Formation energy, net spin moment per atom and density in crystals that contain tantalum

Here we look at 6 crystals that contain tantalum. The table shows their formation energy, net spin moment per atom and density. We calculated these values with PBEsol, using VASP 6.6.1. The average atomic mass is given for reference. It follows from the formula of each crystal.

| crystal | formation energy (eV/atom) | net moment per atom (μB) | mean atomic mass (u) | density (g/cm³) |
|---|---|---|---|---|
| Ta2NbVO8 (C222) | -2.629 | 0.29 | 52.81 | 6.916 |
| HfTa2VO8 (C222) | -2.894 | 0.21 | 59.94 | 7.765 |
| Ba2TaFeO6 (P4/mmm) | -2.690 | 0.39 | 60.74 | 7.688 |
| TaAl2Co (Fmmm) | -0.088 | 0.00 | 73.46 | 8.499 |
| HfTaCrN3 (Imm2) | -1.212 | 0.32 | 75.58 | 12.300 |
| Pr2TaSbTe2 (P-4m2) | -0.639 | 0.91 | 139.96 | 8.732 |

Which crystal has the highest density? The answer is HfTaCrN3, with 12.300 g/cm³. The lowest density is found for Ta2NbVO8, with 6.916 g/cm³. There is a tendency in the table. Crystals with a higher density generally show a higher mean atomic mass. It holds for most crystals, but not necessarily for all. Take HfTa2VO8 and Ba2TaFeO6 as a counterexample. Their density values are 7.765 g/cm³ and 7.688 g/cm³. Their mean atomic mass values are 59.94 u and 60.74 u. So HfTa2VO8 has the higher density, but its mean atomic mass is lower.